Below are densities of states near the Fermi level for 20 crystals that contain oxygen. They come from calculations with PBE, carried out in Elk 10.4.9. The crystal structures had been relaxed with PBEsol before these calculations. The mean atomic mass is not a calculated result. It follows directly from the formula.

```
crystal           structure  DOS within 0.2 eV of the Fermi level (states/eV per atom)  mean atomic mass (u)
BaNbO3     cubic perovskite                                                       0.25                 55.65
NiO             zinc blende                                                       0.91                 37.35
CuO                wurtzite                                                       1.12                 39.77
HfNbO4                P-4m2                                                       0.65                 55.90
CuSnO2                 I4mm                                                       0.55                 53.56
TiTaPb2O6            P4/mmm                                                       0.29                 73.92
InCd2PO2             I4/mmm                                                       0.11                 67.10
KBiO3      cubic perovskite                                                       0.37                 59.21
GaCuSeO                P3m1                                                       0.40                 57.06
NbPbO3     cubic perovskite                                                       0.39                 69.62
NaLiO2               P4/mmm                                                       2.03                 15.48
CuO               rock salt                                                       0.72                 39.77
In2O                  Pn-3m                                                       0.51                 81.88
ScGaO3     cubic perovskite                                                       0.95                 32.54
Ti2O              CdI2 type                                                       0.36                 37.24
ScInO3     cubic perovskite                                                       0.50                 41.55
InCd2SbO2            I4/mmm                                                       0.14                 82.23
NbWO4                  Cmmm                                                       0.50                 56.79
Ge2O              CdI2 type                                                       0.36                 53.75
WO2                P4_2/mnm                                                       0.25                 71.95
```

In most pairs of crystals, the one with the higher density of states near the Fermi level has the lower mean atomic mass. For In2O and BaNbO3 the order is different: In2O has the higher density of states near the Fermi level (0.51 states/eV per atom versus 0.25 states/eV per atom), while its mean atomic mass (81.88 u) is higher than that of BaNbO3 (55.65 u).